Table of minimum optical phonon frequency, volume per atom and maximum zone-centre phonon frequency without LO shift for crystals of space group R3m

The table lists 18 crystals of space group R3m together with their minimum optical phonon frequency, volume per atom and maximum zone-centre phonon frequency without LO shift, calculated with PBE+D3(BJ) in VASP.

| crystal | min. optical phonon at Γ (cm⁻¹) | volume per atom (Å³) | max. phonon at Γ, no LO shift (cm⁻¹) |
|---|---|---|---|
| InTe | 32 | 35.2 | 201 |
| Mg2PCl | 69 | 24.4 | 406 |
| AlBPN | 198 | 11.4 | 853 |
| AlAgPCl | -84 | 18.9 | 402 |
| CdHgPCl | 31 | 28.1 | 288 |
| BiSbTe3 | 47 | 32.5 | 159 |
| Zn2NCl | 70 | 16.6 | 584 |
| ScSbSe3 | 58 | 24.7 | 269 |
| InBiPCl | 57 | 26.7 | 252 |
| Zn2AsI | 38 | 26.9 | 261 |
| LiYNCl | 125 | 15.9 | 459 |
| NaGaTeSe | -52 | 27.2 | 179 |
| GaInSb2 | 32 | 31.9 | 208 |
| Hg2TeSe | 17 | 32.3 | 159 |
| WTeSe | 141 | 22.1 | 276 |
| VSbC2 | 92 | 16.0 | 710 |
| Mg2AsCl | 60 | 25.5 | 331 |
| HfSeS | 96 | 22.8 | 324 |

The maximum zone-centre phonon frequency without LO shift and the volume per atom tend to move in opposite directions across the table. The tendency does not hold for CdHgPCl and InBiPCl. With a maximum zone-centre phonon frequency without LO shift of 288 cm⁻¹, CdHgPCl exceeds InBiPCl (252 cm⁻¹), but the volume per atom of CdHgPCl, 28.1 Å³, is larger than that of InBiPCl, 26.7 Å³.

Following the usual convention, an imaginary frequency is entered in the table as a negative number, and any such entry indicates that the structure in this form is not stable.